Crystals of space group Cm: maximum zone-centre phonon frequency without LO shift, Young's modulus and Poisson's ratio

Here are maximum zone-centre phonon frequency without LO shift, Young's modulus and Poisson's ratio for 9 crystals of space group Cm. The calculations used PET-OMAD-S and were carried out in UPET.

```
crystal      max. phonon at Γ, no LO shift (cm⁻¹)  Young's modulus (GPa)  Poisson's ratio
Cu2HgPbSeS3                                 280.2                  50.69           0.3653
Al2CuAg                                     329.4                  99.49           0.3408
SnPb4Te2Se3                                 145.7                  51.77           0.3097
Si2GeSnC2                                   769.7                 182.33           0.2664
Si5Ge5PbC                                   765.1                 108.72           0.2639
Si3Ge7C2                                    622.8                 130.85           0.2629
Al2GaSbAs2                                  346.1                  86.35           0.2575
YSc3AlN5                                    658.0                 318.72           0.2204
W3Si5Ge                                     410.9                 389.20           0.1917
```

The Young's moduli mostly run against the Poisson's ratios. A crystal with a higher Poisson's ratio usually has a lower Young's modulus. Compare Si2GeSnC2 with Al2GaSbAs2. The Poisson's ratio of Si2GeSnC2, 0.2664, is higher than the 0.2575 of Al2GaSbAs2. The Young's modulus of Si2GeSnC2, 182.33 GPa, is higher than the 86.35 GPa of Al2GaSbAs2. This goes against the tendency. The mean Poisson's ratio is 0.3130 for the 3 crystals that contain lead. For the remaining crystals it is 0.2566. The Poisson's ratio ranges from 0.1917 for W3Si5Ge to 0.3653 for Cu2HgPbSeS3.